### Crystals of space group C2/m that contain magnesium: bulk modulus and volume per atom

The table lists the bulk modulus and volume per atom of 17 crystals of space group C2/m that contain magnesium, calculated with PBEsol in VASP.

| crystal | bulk modulus (GPa) | volume per atom (Å³) |
|---|---|---|
| Mg2ZnCdS4 | 84 | 17.646 |
| BaSrMg4Sb4 | 40 | 30.712 |
| Mg | 38 | 22.547 |
| Mg4ZnO5 | 166 | 9.412 |
| BaMg2SbAs | 44 | 28.955 |
| Mg3Bi2 | 40 | 27.534 |
| Mg3ZnSe4 | 69 | 19.785 |
| Mg3As2 | 57 | 21.018 |
| Mg3Sb2 | 45 | 25.821 |
| CaMg2Hg3O6 | 92 | 14.489 |
| MgTa2O6 | 118 | 12.343 |
| Mg2TiGeO6 | 176 | 9.412 |
| Mg3SbAs | 49 | 23.517 |
| MgTiO3 | 159 | 10.409 |
| BaMg2BiAs | 41 | 29.689 |
| Li2MgGeO4 | 114 | 8.807 |
| MgS2 | 62 | 20.231 |

In general, a higher bulk modulus goes with a smaller volume per atom in this table, although the relation does not hold for every pair. An exception to this tendency is BaMg2SbAs: its bulk modulus is higher than that of Mg (44 GPa against 38 GPa), yet its volume per atom is larger (28.955 Å³ against 22.547 Å³). For the series Mg3As2 21.018 Å³, Mg3Sb2 25.821 Å³, Mg3Bi2 27.534 Å³, where only one element changes down its group, the volume per atom is found to increase monotonically. Of all entries, BaSrMg4Sb4 has the largest volume per atom, at 30.712 Å³, and Li2MgGeO4 the smallest, at 8.807 Å³. Averaged over the 6 crystals that contain oxygen, the volume per atom is 10.812 Å³. For the other crystals the average is 24.314 Å³.